Calculated density and volume per atom of crystals of space group Pm-3m that contain silicon

Here we have calculated the density and volume per atom for 10 crystals of space group Pm-3m that contain silicon, using PBE as the method and VASP as the program, and collected the results in a table. The mean atomic mass in the table is not a result of the calculations. It follows directly from the chemical formula.

```
crystal     density (g/cm³)  volume per atom (Å³)  mean atomic mass (u)
IrRu3Si                10.9                 15.92                 104.7
RbSr3AlSi3              3.1                 31.09                  57.4
WSi3N                   7.6                 12.34                  56.4
Ca3IrSi                 3.6                 31.05                  68.1
RuSi4                   3.6                 19.45                  42.7
CoNi3Si8                4.8                 13.18                  38.3
YRu3Si                  7.9                 17.70                  84.0
Mg3SiN                  1.6                 23.29                  23.0
W3SiGe                 11.9                 18.24                 130.4
Sc4Si                   2.8                 24.61                  41.6
```

The density and the volume per atom generally move in opposite directions here: where the density is higher, the volume per atom is usually smaller. The comparison of W3SiGe with WSi3N goes against the trend. Although W3SiGe has the higher density of the two, 11.9 g/cm³ rather than 7.6 g/cm³, its volume per atom is larger: 18.24 Å³ against 12.34 Å³.

Why is W3SiGe denser than WSi3N even though each of its atoms occupies more space? Density is the mean atomic mass divided by the volume per atom, and the mean atomic mass of W3SiGe is 130.4 u, against 56.4 u for WSi3N. The heavier atoms account for the higher density. Of all the crystals listed, RbSr3AlSi3 has the largest volume per atom (31.09 Å³) and WSi3N the smallest (12.34 Å³).